# Calculated change in volume per atom and distance to the site's neighbours for bromine-doped crystals that contain sulfur

Here we look at 18 bromine-doped crystals that contain sulfur. Their change in volume per atom and distance to the site's neighbours were calculated with PET-OMat-S+D3(BJ) in UPET and are given in the table.

```
crystal     crystal structure                                                                 defect  change in volume (%)  mean distance to neighbours (Å)
SbSI                     Pnma                                             Br-doped, cell of 24 atoms                -1.038                            2.946
SnSeS                    P3m1  Br-doped, +0.75% biaxial strain in the (0001) plane, cell of 27 atoms                -0.311                            2.886
Hf3Se5S                  P3m1                                             Br-doped, cell of 36 atoms                -0.289                            2.771
ZrHf3Se2S6                 Cm                                             Br-doped, cell of 24 atoms                -0.035                            2.769
Li3PSeS3                   Cm                                             Br-doped, cell of 64 atoms                 0.174                            2.550
TaCu3S4                 P-43m                                             Br-doped, cell of 32 atoms                 0.265                            2.616
Sc2S3                    Fddd                                             Br-doped, cell of 40 atoms                 0.283                            2.783
Mo4TeSe4S3                 Cm                                             Br-doped, cell of 24 atoms                 0.377                            2.575
ZrHfSe2S2                P3m1   Br-doped, +2.4% biaxial strain in the (0001) plane, cell of 24 atoms                 0.401                            2.796
Al2SeS                   P3m1                                             Br-doped, cell of 48 atoms                 0.600                            2.624
HfS2                CdI2 type                                             Br-doped, cell of 27 atoms                 0.648                            2.782
HfSnSeS3                 P3m1                                             Br-doped, cell of 24 atoms                 1.015                            2.778
PtSnSe2S2                  Pm                                             Br-doped, cell of 24 atoms                 1.315                            2.822
MoSeS                  P6_3mc                                             Br-doped, cell of 24 atoms                 1.419                            2.585
In4Se3S                  P3m1                                             Br-doped, cell of 32 atoms                 1.736                            2.835
WMoTeS3                  P3m1                                             Br-doped, cell of 24 atoms                 1.942                            2.630
ZnAg2SnS4               I-42m                                             Br-doped, cell of 32 atoms                 1.998                            2.795
Sb2S3                    C2/m                                             Br-doped, cell of 30 atoms                 2.963                            2.933
```

Of the crystals in the table, Br-doped Sb2S3 has the largest change in volume per atom, at 2.963 %, and Br-doped SbSI has the smallest change in volume per atom, at -1.038 %. Knowing the distance to the site's neighbours of a crystal here tells us little about its change in volume per atom. Br-doped SbSI and Br-doped Sb2S3 have nearly the same distance to the site's neighbours (2.946 Å and 2.933 Å) but clearly different changes in volume per atom: -1.038 % and 2.963 %.